Using VASP with PBE, band gaps were calculated for 7 crystals with the wurtzite structure that contain oxygen. The table gives the results. The column for mean atomic mass is taken from the formula of each crystal.

| crystal | mean atomic mass (u) | band gap (eV) |
|---|---|---|
| BaO | 76.7 | 2.13 |
| SnO | 67.4 | 1.45 |
| SrO | 51.8 | 2.19 |
| CoO | 37.5 | 0.14 |
| AlO | 21.5 | 0.00 |
| PbO | 111.6 | 2.02 |
| MnO | 35.5 | 0.00 |

Broadly, where the band gap is larger, the mean atomic mass is higher too. Not every pair fits. SrO has 2.19 eV for the band gap and PbO has 2.02 eV, but the mean atomic mass of SrO (51.8 u) is lower than that of PbO (111.6 u).